Calculated formation energy and minimum direct gap of crystals of space group C2

Using GPAW, the formation energy and minimum direct gap were calculated at the PBEsol level for 6 crystals of space group C2, and the values are summarised in the following table. The mean atomic mass given in the table is derived from the composition alone and is not a result of the calculations.

<table>
<tr><th>crystal</th><th>formation energy (eV/atom)</th><th>minimum direct gap (eV)</th><th>mean atomic mass (u)</th></tr>
<tr><td>LaScHf2O7</td><td>-3.425</td><td>4.32</td><td>59</td></tr>
<tr><td>Ti2GeO6</td><td>-2.526</td><td>3.85</td><td>29</td></tr>
<tr><td>Na6HS2Cl</td><td>-0.916</td><td>2.65</td><td>24</td></tr>
<tr><td>Hf3Si3N8</td><td>-1.248</td><td>1.75</td><td>52</td></tr>
<tr><td>ZnGa4CdSe8</td><td>-0.589</td><td>1.06</td><td>78</td></tr>
<tr><td>Tl3Cu5O4</td><td>-0.400</td><td>0.85</td><td>83</td></tr>
</table>

LaScHf2O7 shows the largest minimum direct gap (4.32 eV) and Tl3Cu5O4 the smallest (0.85 eV). The formation energy broadly decreases as the minimum direct gap increases across the table. This tendency is not without exceptions. Na6HS2Cl has a larger minimum direct gap than Hf3Si3N8 (2.65 eV against 1.75 eV), yet its formation energy is higher (-0.916 eV/atom against -1.248 eV/atom).